### Computed formation energy, density and mean nearest-neighbour distance for a set of crystals of space group C2/m that contain silicon

The table below collects the formation energy, density and mean nearest-neighbour distance of 13 crystals of space group C2/m that contain silicon, all of which were calculated with PBE in VASP.

```
crystal     formation energy (eV/atom)  density (g/cm³)  mean nearest-neighbour distance (Å)
HfSiSn2O8                        -2.28              7.0                               1.9218
LaAlSi2O7                        -3.03              4.3                               1.7201
In2SiGeO7                        -1.93              5.2                               1.7808
Ba2SiN2Cl2                       -1.37              3.5                               2.3928
Si4C                              0.35              2.9                               2.1372
Mg2SiSn2O8                       -2.07              4.8                               1.9323
MgZnSiO4                         -2.34              3.9                               1.7907
SiGe3Sn2N8                        0.06              6.3                               1.9747
Co2NiRuSi8                       -0.40              5.2                               2.3253
CoNiRu2Si8                       -0.37              5.4                               2.3299
In2Si2O7                         -2.25              4.8                               1.7333
Al2Ga2SiO8                       -2.47              4.4                               1.8316
NiWSi4                           -0.18              6.8                               2.3748
```

There is a general tendency for the formation energy to increase along with the mean nearest-neighbour distance: a larger mean nearest-neighbour distance usually goes together with a higher formation energy. An exception can be seen in Ba2SiN2Cl2 compared with Si4C, since Ba2SiN2Cl2 has a larger mean nearest-neighbour distance (2.3928 Å as opposed to 2.1372 Å) but a lower formation energy (-1.37 eV/atom as opposed to 0.35 eV/atom). Volumes calculated with PBE tend to be slightly larger than measured ones, which makes the resulting densities slightly too low.